# Lattice parameter c and mean nearest-neighbour distance computed for crystals of space group P6_3mc that contain carbon

For 7 crystals of space group P6_3mc that contain carbon, the table reports lattice parameter c and mean nearest-neighbour distance as obtained from calculations with PBE+D3(BJ). These calculations were carried out in GPAW.

| crystal | c (Å) | mean nearest-neighbour distance (Å) |
|---|---|---|
| NbBiC2 | 14.19 | 2.1170 |
| TaPC2 | 11.58 | 1.8626 |
| NbSbC2 | 14.23 | 2.0933 |
| NbPC2 | 11.64 | 1.8568 |
| VPC2 | 11.07 | 1.8322 |
| VBiC2 | 13.62 | 2.0196 |
| TaSbC2 | 14.31 | 2.0978 |

NbBiC2 shows the largest mean nearest-neighbour distance in the table, with 2.1170 Å. VPC2 lies at the other end, with 1.8322 Å. Crystals with a larger mean nearest-neighbour distance tend to have a larger lattice parameter c. NbBiC2 runs against this tendency when compared with NbSbC2. Its mean nearest-neighbour distance is larger, with 2.1170 Å as opposed to 2.0933 Å. Its lattice parameter c, however, is smaller, with 14.19 Å as opposed to 14.23 Å.